### Comparing crystals of space group R3m by mean nearest-neighbour distance, density of states near the Fermi level and density

The following table holds results for 7 crystals of space group R3m, namely their mean nearest-neighbour distance, density of states near the Fermi level and density. These were computed with PBEsol in GPAW.

```
crystal     mean nearest-neighbour distance (Å)  DOS within 0.2 eV of the Fermi level (states/eV per atom)  density (g/cm³)
TiRuCN                                     2.01                                                       0.69             7.37
Si2GeSn                                    2.42                                                       0.07             4.26
Sc2TeSeO                                   2.46                                                       0.17             5.47
Ge3Pb                                      2.53                                                       0.14             6.52
Al2Cd4AgIr                                 2.69                                                       0.38             8.72
ZnSnBi2                                    2.77                                                       0.16             7.43
SiPbBi2                                    2.86                                                       0.42             8.02
```

The mean nearest-neighbour distance ranges from 2.01 Å for TiRuCN to 2.86 Å for SiPbBi2. The density mostly follows the mean nearest-neighbour distance, so that a larger mean nearest-neighbour distance tends to come with a higher density. TiRuCN and Sc2TeSeO are one counterexample. The mean nearest-neighbour distance of Sc2TeSeO (2.46 Å) is larger than that of TiRuCN (2.01 Å), but the density of Sc2TeSeO (5.47 g/cm³) is lower than that of TiRuCN (7.37 g/cm³).